# Crystals that contain zinc: calculated maximum zone-centre phonon frequency without LO shift and density

Table 1 gives calculated values of maximum zone-centre phonon frequency without LO shift and density for 13 crystals that contain zinc. The calculations used MACE-MPA-0 and were run in MACE. The column of mean atomic masses is derived from the formulas, not from the calculations.

\begin{tabular}{lrrrr}
\hline
crystal & structure & max. phonon at Γ, no LO shift (cm⁻¹) & density (g/cm³) & mean atomic mass (u) \\
\hline
Mg2ZnS3 & P3m1 & 366.9 & 2.6 & 35.03 \\
ZnCr4FeS8 & F-43m & 352.1 & 3.9 & 41.83 \\
SrZnAl2As & P3m1 & 267.1 & 4.0 & 56.38 \\
Zn5TeSeS3 & R3m & 302.9 & 4.6 & 62.97 \\
Mg5Zn3Se8 & R3m & 327.8 & 4.8 & 59.34 \\
KErZnH6 & P3m1 & 1438.6 & 5.1 & 30.87 \\
ZnTe2O5 & Pbcn & 751.4 & 5.4 & 50.07 \\
MgZnHgO3 & P3m1 & 554.0 & 6.7 & 56.38 \\
ScZnAuO4 & R3m & 524.1 & 6.8 & 53.04 \\
ZnPb2S3 & P-3m1 & 260.2 & 6.8 & 95.99 \\
V3Zn8Pt & P4/mmm & 250.2 & 8.4 & 72.58 \\
Nb4ZnPbC2 & P-6m2 & 481.4 & 8.8 & 83.53 \\
Zn3AlInPt3 & Amm2 & 319.4 & 12.2 & 115.40 \\
\hline
\end{tabular}

Across the table, the density is highest for Zn3AlInPt3 and lowest for Mg2ZnS3. The two values are 12.2 g/cm³ and 2.6 g/cm³. The data show a tendency for the density and the mean atomic mass to move together. A crystal with a higher density mostly has a higher mean atomic mass. A counterexample is found in ScZnAuO4 and Zn5TeSeS3. With 6.8 g/cm³ against 4.6 g/cm³, ScZnAuO4 has the higher density. With 53.04 u against 62.97 u, its mean atomic mass is still lower than that of Zn5TeSeS3. Density equals mean atomic mass divided by volume per atom. For Zn5TeSeS3 the volume per atom is 22.66 Å³, compared with 13.04 Å³ for ScZnAuO4. This larger volume outweighs the heavier atoms of Zn5TeSeS3. Zn5TeSeS3 is therefore the less dense crystal. The 4 crystals that contain sulfur have a mean density of 4.5 g/cm³. The remaining crystals average 6.9 g/cm³.